# Crystals of space group Imma that contain nitrogen: lattice parameter a and density

Calculations with SevenNet-l3i5 in SevenNet 0.13.0 gave the lattice parameter a and density of 7 crystals of space group Imma that contain nitrogen. The table below shows the results. The column for mean atomic mass is taken from the formula of each crystal. It is not a calculated result.

```
crystal	a (Å)	mean atomic mass (u)	density (g/cm³)
WMoN	4.26	98	13.3
ZrHf3N2	6.54	109	11.5
LaHfNO2	5.76	73	8.6
TiMoN	4.15	53	7.2
ScGaN2	6.29	36	5.5
ScAl2InN4	6.16	34	5.4
Si2GeN4	5.62	26	4.9
```

The mean atomic mass does not follow the lattice parameter a in any clear way here. The smallest lattice parameter a is found for TiMoN, with 4.15 Å. The largest is found for ZrHf3N2, with 6.54 Å.